## Crystals that contain germanium: mean nearest-neighbour distance, transverse speed of sound, density and maximum zone-centre phonon frequency without LO shift

We report here the mean nearest-neighbour distance, transverse speed of sound, density and maximum zone-centre phonon frequency without LO shift of 17 crystals that contain germanium. Each value comes from a MACE-MPA-0 calculation run in MACE.

\begin{tabular}{lrrrrr}
\hline
crystal & structure & mean nearest-neighbour distance (Å) & transverse speed of sound (km/s) & density (g/cm³) & max. phonon at Γ, no LO shift (cm⁻¹) \\
\hline
Pd3Pt3Si2Ge & P-6 & 2.50 & 1.89 & 12.67 & 335 \\
Pt3RuSi3Ge & R3 & 2.51 & 1.41 & 12.17 & 238 \\
Mo10Si3Ge3 & Fmm2 & 2.53 & 3.28 & 8.98 & 387 \\
ZrTaSiGe & Pmmm & 2.67 & 2.51 & 8.84 & 280 \\
CaHfRu4Ge4 & C2/m & 2.55 & 2.13 & 8.59 & 282 \\
Co2NiPdGe4 & Pm & 2.38 & 2.63 & 8.46 & 254 \\
ZrTaSi2Ge2 & C2 & 2.66 & 3.63 & 8.10 & 328 \\
Ni2SiGe & P2\_1 & 2.38 & 2.44 & 7.48 & 339 \\
Ni4Si3Ge & R3 & 2.37 & 2.81 & 6.98 & 351 \\
In4GeO8 & C2/m & 2.03 & 2.61 & 5.96 & 671 \\
BaGe5 & P6/mmm & 2.80 & 1.86 & 5.95 & 167 \\
ZrHfGe2O8 & C222 & 1.95 & 3.15 & 5.88 & 800 \\
Zr3GeO8 & P2/m & 2.03 & 3.98 & 5.28 & 732 \\
ZrNbGe2O6 & Amm2 & 1.96 & 2.27 & 4.86 & 648 \\
Mg2ZrGeO6 & R3 & 1.98 & 4.03 & 4.66 & 653 \\
ZrSi3Ge2N8 & Pm & 1.79 & 3.11 & 4.19 & 896 \\
MgGeN2 & R3m & 1.90 & 3.93 & 4.15 & 783 \\
\hline
\end{tabular}

When the crystals are compared pairwise, the one with the higher transverse speed of sound mostly has the higher maximum zone-centre phonon frequency without LO shift too. Not every pair follows the rule. For ZrTaSi2Ge2 the transverse speed of sound is 3.63 km/s and for In4GeO8 it is 2.61 km/s, yet the maximum zone-centre phonon frequency without LO shift of ZrTaSi2Ge2 (328 cm⁻¹) is lower than that of In4GeO8 (671 cm⁻¹). Averaged over the 7 crystals that contain zirconium, the transverse speed of sound is 3.24 km/s. For the remaining crystals the average is 2.50 km/s.